Computed density, formation energy and lattice parameter c: crystals of space group Ama2 that contain selenium

The density, formation energy and lattice parameter c of 13 crystals of space group Ama2 that contain selenium in this table come from PBEsol calculations in VASP 6.6.1. Mean atomic mass is fixed by the formula, so it is not a result of these calculations.

```
crystal	density (g/cm³)	formation energy (eV/atom)	c (Å)	mean atomic mass (u)
Ag2HgGeTe3Se	6.602	-0.08	12.3140	119
CdAg2SnTe2Se2	5.921	-0.15	12.6109	108
CuAgHgSnSe4	6.507	-0.18	12.1191	101
CuAgHgGeSe4	6.440	-0.14	11.1125	95
ZnIn2Se4	5.457	-0.55	11.5059	87
CdCu2SnSe4	5.801	-0.28	11.5036	84
AlInAg2Se4	5.428	-0.43	11.5194	84
CdAg2SiSe4	5.576	-0.32	11.3509	84
CuAg2AsSe4	5.988	-0.01	9.9571	84
CdAg2SnSe2S2	5.404	-0.23	11.8622	84
Al2CdTe2Se2	4.790	-0.53	11.3475	83
ZrZnCu2Se4	5.991	-0.63	9.5402	75
MgZnSnSe4	4.705	-0.64	11.1925	75
```

A higher mean atomic mass is mostly found in crystals whose lattice parameter c is larger. CdCu2SnSe4 does not fit this trend. Its lattice parameter c is larger than that of CuAgHgGeSe4 (11.5036 Å against 11.1125 Å), yet its mean atomic mass is lower (84 u against 95 u). For CuAgHgGeSe4 and MgZnSnSe4 the lattice parameter c is close, 11.1125 Å and 11.1925 Å, while the mean atomic mass is clearly apart, 95 u and 75 u. Mean lattice parameter c: 12.0908 Å for the 3 crystals that contain tellurium, 11.1663 Å for the rest.